### Calculated values of band gap and density for crystals of space group C2/m that contain sulfur

Calculations with r2SCAN, carried out in VASP, gave the band gap and density of 10 crystals of space group C2/m that contain sulfur shown in the table. Unlike the other columns, the mean atomic mass was derived from the chemical formula rather than from the calculations.

```
crystal        band gap (eV)  density (g/cm³)  mean atomic mass (u)
TlAu3S2                  0.9              9.3                143.23
Cd4TeSeS2                0.0              6.5                 90.04
Ag4TeSe2S3               0.0              6.6                 81.32
TiSn3Te2Se2S4            0.0              5.0                 78.78
Ge8Se5S3                 0.0              5.3                 67.00
Ge5Se3S2                 0.0              5.2                 66.42
AgSbS3                   1.1              4.2                 65.16
TiMo2SnS8                0.0              4.1                 51.25
Nb2S5                    0.0              2.7                 49.44
Ti5S8                    0.0              3.5                 38.14
```

The density tended to be higher where the mean atomic mass was higher, with some exceptions. For Cd4TeSeS2 and Ag4TeSe2S3, the relation was reversed: Cd4TeSeS2 had the higher mean atomic mass (90.04 u, compared with 81.32 u), yet its density (6.5 g/cm³) was lower than that of Ag4TeSe2S3 (6.6 g/cm³). For all crystals, the density in g/cm³ was taken as 1.6605 times the mean atomic mass in u divided by the volume per atom in Å³. With 9.3 g/cm³, TlAu3S2 showed the highest density of all entries. At the other end, the density of Nb2S5 was 2.7 g/cm³.